# Table of density of states near the Fermi level and work function for films with (100) faces

The table below lists density of states near the Fermi level and work function for 10 films with (100) faces, calculated with PBEsol in CP2K. All structures had been relaxed with PBE before these calculations.

| crystal | crystal structure | film | DOS within 0.2 eV of the Fermi level (states/eV per atom) | work function (eV) |
|---|---|---|---|---|
| Pt3W(100) | I4/mmm | 7.8 Å | 0.6 | 5.53 |
| TaNi3(100) | Pmmn | 10.6 Å | 0.6 | 5.05 |
| Ni2SiGe(100) | Pmn2_1 | 8.5 Å | 0.5 | 4.80 |
| In2BiAs(100) | – | 10 Å, As at the surface | 0.3 | 4.31 |
| TiTaS2(100) | Imm2 | 4.9 Å | 0.5 | 4.06 |
| TiPtSi2(100) | Pmn2_1 | 7.1 Å | 0.6 | 3.85 |
| BaNiS2(100) | P4/nmm | 4.4 Å | 0.7 | 3.80 |
| NbMo(100) | Cmmm | 9.7 Å | 1.3 | 3.56 |
| Ti3MoN2(100) | Imm2 | 8.3 Å | 0.8 | 3.47 |
| Zr3Ti2N5(100) | C2/m | 3.5 Å | 0.7 | 3.34 |

Work function generally runs against density of states near the Fermi level: crystals whose density of states near the Fermi level is higher mostly have a smaller work function. Compare Pt3W(100) and In2BiAs(100): Pt3W(100) has the higher density of states near the Fermi level (0.6 states/eV per atom, 0.3 states/eV per atom), yet its work function of 5.53 eV is larger than that of In2BiAs(100), 4.31 eV. Of all entries, NbMo(100) shows the highest density of states near the Fermi level and In2BiAs(100) the lowest: 1.3 states/eV per atom against 0.3 states/eV per atom.